Calculated change in volume per atom and maximum gap near the Fermi level for point defects in crystals that contain gallium

Calculations with PBE in VASP were carried out for 10 point defects in crystals that contain gallium. The table lists the resulting change in volume per atom and maximum gap near the Fermi level.

```
crystal	crystal structure	defect	change in volume (%)	max. gap near the Fermi level (eV)
AlGa2InO6	R3	Si-doped, cell of 40 atoms	0.189	2.19
Al3Ga2N5	R-3m	16.7% Mg	0.382	2.57
Al3Ga3As4P2	Cm	11.1% Hg	1.163	0.68
Al3GaAsP3	Pmm2	Hg-doped, cell of 32 atoms	1.262	1.26
GaBP2	R3m	Sn-doped, +1.6% biaxial strain in the (0001) plane, cell of 28 atoms	1.526	0.67
Al5GaAs6	Pmm2	16.7% Se	2.074	0.92
GaP	zinc blende	Sn-doped, cell of 32 atoms	2.386	1.26
Al2GaSb2As	Imm2	Sn-doped, cell of 30 atoms	2.601	0.24
Al2GaBAs4	Pm	Ge-doped, cell of 32 atoms	3.425	0.34
LiGaAsI	R3m	25% Cd	6.212	0.45
```

The maximum gap near the Fermi level ranged from 0.24 eV for Sn-doped Al2GaSb2As to 2.57 eV for Al3Ga2N5 with 16.7% Mg. Crystals with a larger maximum gap near the Fermi level generally had a smaller change in volume per atom. The trend did not hold for Sn-doped GaP compared with Al3Ga3As4P2 with 11.1% Hg. Although Sn-doped GaP had the larger maximum gap near the Fermi level (1.26 eV versus 0.68 eV), its change in volume per atom (2.386 %) was larger than that of Al3Ga3As4P2 with 11.1% Hg (1.163 %).